## Crystals of space group Fm-3m that contain selenium: mean nearest-neighbour distance, net spin moment per atom and density of states near the Fermi level

The table below lists the mean nearest-neighbour distance, net spin moment per atom and density of states near the Fermi level of 7 crystals of space group Fm-3m that contain selenium, all calculated with PBEsol in VASP 6.6.1.

```
crystal     mean nearest-neighbour distance (Å)  net moment per atom (μB)  DOS within 0.2 eV of the Fermi level (states/eV per atom)
Sr2FeSeO6                                 2.098                      0.41                                                       0.10
La2ScFeSe6                                2.560                      0.09                                                       0.57
La2AlFeSe6                                2.582                      0.24                                                       0.65
Sr2NiMoSe6                                2.603                      0.11                                                       0.81
Sr2CrFeSe6                                2.620                      0.61                                                       0.93
Sr2FeMoSe6                                2.638                      0.46                                                       0.90
Sr2FeWSe6                                 2.655                      0.39                                                       0.80
```

There is a general tendency for the density of states near the Fermi level to be higher when the mean nearest-neighbour distance is larger, but it is a tendency, not a strict rule. For Sr2FeWSe6 and Sr2CrFeSe6, the mean nearest-neighbour distance is 2.655 Å and 2.620 Å, and the density of states near the Fermi level is 0.80 states/eV per atom and 0.93 states/eV per atom. Here the crystal with the larger mean nearest-neighbour distance has the lower density of states near the Fermi level, against the tendency. Of all the entries, Sr2FeSeO6 has the smallest mean nearest-neighbour distance (2.098 Å), while Sr2FeWSe6 has the largest (2.655 Å).